### A table of shear modulus, volume per atom, minimum optical phonon frequency and Poisson's ratio for crystals that contain germanium

In the following table, 19 crystals that contain germanium are compared by their shear modulus, volume per atom, minimum optical phonon frequency and Poisson's ratio, each value calculated with PBEsol in the unnamed plane-wave code.

```
crystal,structure,shear modulus (GPa),volume per atom (Å³),min. optical phonon at Γ (cm⁻¹),Poisson's ratio
MnPtGe,P6_3/mmc,38.51,14.447,59.8,0.383
Si4GeC5,I-4,179.03,10.631,276.4,0.173
CdAg2GeSe2S2,Fmm2,16.11,23.915,27.7,0.378
TiNbSiGe,Cmm2,67.00,15.474,35.1,0.306
Ta2NbGe3,P-3m1,67.73,17.561,86.2,0.317
Ca3GeAs,Pm-3m,20.16,31.936,-29.5,0.258
CdGeSe2,P4/mmm,35.46,21.882,-92.6,0.281
Mo2Si3Ge,P4mm,177.14,13.652,164.7,0.169
TiTaGe,P-62m,87.86,15.957,87.3,0.292
Ti2TaPd3Ge3,Amm2,81.21,15.320,95.3,0.306
Ti2Pt2SiGe,R3m,68.83,16.941,89.8,0.325
NiIrGe,P4/nmm,32.31,13.030,67.5,0.434
Zr3Ge3N8,Imm2,66.83,12.131,94.6,0.337
CaCoNiGe2,I-4m2,52.67,15.866,124.9,0.277
Ag2HgGeSe4,I-42m,14.59,25.841,18.3,0.381
Sc2Ge,P6_3/mmc,39.87,18.966,119.2,0.302
CuGeAsTe,R3m,18.76,24.189,45.4,0.367
Ir4SiGe3,R3,65.38,14.086,89.6,0.375
Ge2CO6,C2,39.72,11.133,131.8,0.274
```

A tendency can be seen for the volume per atom to be smaller in crystals whose minimum optical phonon frequency is higher. Sc2Ge and MnPtGe run against this tendency: the minimum optical phonon frequency of Sc2Ge is higher (119.2 cm⁻¹ against 59.8 cm⁻¹), yet its volume per atom is larger (18.966 Å³ against 14.447 Å³). Another counterexample is provided by CaCoNiGe2 and NiIrGe. With 124.9 cm⁻¹, CaCoNiGe2 has a higher minimum optical phonon frequency than NiIrGe, which has 67.5 cm⁻¹, but the volume per atom of CaCoNiGe2, 15.866 Å³, is larger than that of NiIrGe, 13.030 Å³. Negative entries in the phonon frequency table denote imaginary frequencies. An imaginary frequency means that the structure is not stable in the form considered here.